# Outward shift of the neighbours and defect formation energy of point defects in crystals that contain sulfur

For 13 point defects in crystals that contain sulfur, the table gives the outward shift of the neighbours and defect formation energy as calculated with PET-OMat-S+D3(BJ) using UPET.

```
crystal    crystal structure                                              defect  mean outward shift of neighbours (Å)  defect formation energy (eV)
Mg3TeSeS                P3m1                        Te vacancy, cell of 53 atoms                                  −0.4                          2.62
Cd6Se5S                   Cm          Cd vacancy (site 5 of 6), cell of 23 atoms                                  −0.1                          3.45
W3MoSe7S                P3m1           W vacancy (site 1 of 3), cell of 35 atoms                                  −0.1                          4.26
W2Mo2SeS7               P3m1  W vacancy (next to 3 S and 3 Se), cell of 35 atoms                                  −0.1                          4.97
WMo3Se6S2                 Cm          Mo vacancy (site 3 of 3), cell of 23 atoms                                   0.0                          5.07
W3MoS8                  Imm2           W vacancy (site 1 of 2), cell of 23 atoms                                   0.0                          6.35
WS2                 P6_3/mmc                         W vacancy, cell of 23 atoms                                   0.0                          3.48
Mg3ZnS4                Pm-3m          S vacancy (next to 6 Mg), cell of 31 atoms                                   0.0                          4.66
WMo3SeS7                  Cm           S vacancy (site 6 of 7), cell of 23 atoms                                   0.0                          3.55
Sn2SeS3                 P3m1                        Se vacancy, cell of 23 atoms                                   0.0                          1.44
NiPS3                   C2/m                   S-on-P antisite, cell of 30 atoms                                   0.1                          1.75
W4Se3S5                 P3m1    Se-on-W antisite (site 3 of 4), cell of 36 atoms                                   0.1                          4.69
TiS2                   Fd-3m                         S vacancy, cell of 23 atoms                                   0.3                          2.17
```

Of the crystals listed, the W vacancy in W3MoS8 has the highest defect formation energy, at 6.35 eV, and the Se vacancy in Sn2SeS3 the lowest, at 1.44 eV. No clear link between the outward shift of the neighbours and the defect formation energy appears in these data. Crystals that contain tungsten, 7 in number, average 4.62 eV in defect formation energy. The remaining ones average 2.68 eV. Defect energies are given for neutral defects, with atoms exchanged with the pure elements.